Using the unnamed code with LDA, density of states near the Fermi level and maximum shift of a host atom were calculated for 10 point defects in crystals that contain carbon. The table gives the results.

```
crystal,crystal structure,defect,DOS within 0.4 eV of the Fermi level (states/eV per atom),max. shift of a host atom (Å)
Si4Ge3C,P-43m,"Si vacancy, cell of 31 atoms",0.24,0.408
Si2Pb3C,I-4m2,"Pb-on-Si antisite, cell of 30 atoms",0.25,0.303
SiSn2C,R3m,"Li interstitial, cell of 29 atoms",0.27,0.160
Nb2CN,R-3m,"Nb vacancy, cell of 27 atoms",0.34,0.143
Zr4CN3,P4/mmm,"Zr vacancy (site 3 of 3), +2.4% biaxial strain in the (001) plane, cell of 31 atoms",0.26,0.127
HfTa2C3,Immm,"C vacancy (site 1 of 2), cell of 29 atoms",0.27,0.118
Ta2Nb4C3,Cm,"Ta vacancy (site 2 of 2), cell of 26 atoms",0.51,0.091
Zr3Hf3C2N2,Pm,"Zr vacancy (next to 3 C), cell of 29 atoms",0.46,0.070
Ta2W2CN3,Cmm2,"C vacancy, cell of 31 atoms",0.31,0.043
TiTaNbC3,Cm,"Ta-on-Ti antisite, +0.75% biaxial strain in the (10-10) plane, cell of 24 atoms",0.32,0.018
```

A higher density of states near the Fermi level tends to come with a smaller maximum shift of a host atom in this set. Compare the Ta vacancy in Ta2Nb4C3 with the Ta-on-Ti antisite in TiTaNbC3. The density of states near the Fermi level of the Ta vacancy in Ta2Nb4C3 is 0.51 states/eV per atom, that of the Ta-on-Ti antisite in TiTaNbC3 0.32 states/eV per atom, and yet the maximum shift of a host atom of the Ta vacancy in Ta2Nb4C3 (0.091 Å) is larger than that of the Ta-on-Ti antisite in TiTaNbC3 (0.018 Å). Splitting the table, the 3 crystals that contain silicon give a mean maximum shift of a host atom of 0.290 Å, and the remaining ones 0.087 Å.